For 11 point defects in crystals that contain aluminium, the defect formation energy, maximum shift of a host atom and outward shift of the neighbours were calculated with SevenNet-0 using SevenNet, and the results are given below.

```
crystal     crystal structure                                                                      defect  defect formation energy (eV)  max. shift of a host atom (Å)  mean outward shift of neighbours (Å)
AlInCu2O4                R-3m                                                Al vacancy, cell of 31 atoms                           8.2                          0.240                                 0.230
ScZn3AlO6                 R3m                                   O vacancy (site 2 of 6), cell of 32 atoms                           4.5                          0.240                                -0.229
GaAl3As4                   Pm                                  As vacancy (site 7 of 8), cell of 31 atoms                           3.5                          0.644                                -0.358
GaAlP2                  I-42d                                                Al vacancy, cell of 31 atoms                           3.4                          0.278                                -0.275
Al3Ru2                 I4/mmm                        Al vacancy (next to 9 Al and 5 Ru), cell of 24 atoms                           2.6                          0.214                                -0.049
Al4AsP3                  Amm2  Al-on-As antisite, −1% biaxial strain in the (001) plane, cell of 32 atoms                           2.5                          0.113                                 0.099
TiTaAl6                 P-6m2                                  Al vacancy (site 2 of 2), cell of 23 atoms                           1.4                          0.121                                -0.028
TiAl2                I4_1/amd                        Al vacancy (next to 6 Al and 6 Ti), cell of 23 atoms                           1.2                          0.102                                -0.027
AlGaInSb3                  Cm                                  In vacancy (site 2 of 2), cell of 23 atoms                           1.1                          0.329                                -0.290
AlCo                CsCl type                                         Co-on-Al antisite, cell of 32 atoms                           0.4                          0.033                                 0.015
CaAl8Au4Si               P4mm                           Au-on-Al antisite (site 1 of 4), cell of 28 atoms                          -0.3                          0.092                                 0.077
```

- The maximum shift of a host atom ranges from 0.033 Å for the Co-on-Al antisite in AlCo to 0.644 Å for the As vacancy in GaAl3As4.
- The outward shift of the neighbours and the maximum shift of a host atom largely run in opposite directions: the larger the maximum shift of a host atom, the smaller the outward shift of the neighbours in most cases.
- Against this tendency, the outward shift of the neighbours of the Al vacancy in AlInCu2O4 (0.230 Å) is larger than that of the Al vacancy in TiAl2 (-0.027 Å), even though the maximum shift of a host atom of the Al vacancy in AlInCu2O4 (0.240 Å) is larger than that of the Al vacancy in TiAl2 (0.102 Å).
- The average maximum shift of a host atom differs between the 3 crystals that contain gallium (0.417 Å) and the rest of the table (0.144 Å).

Only neutral defects are included, and their energies are taken relative to the pure elements with which atoms are exchanged.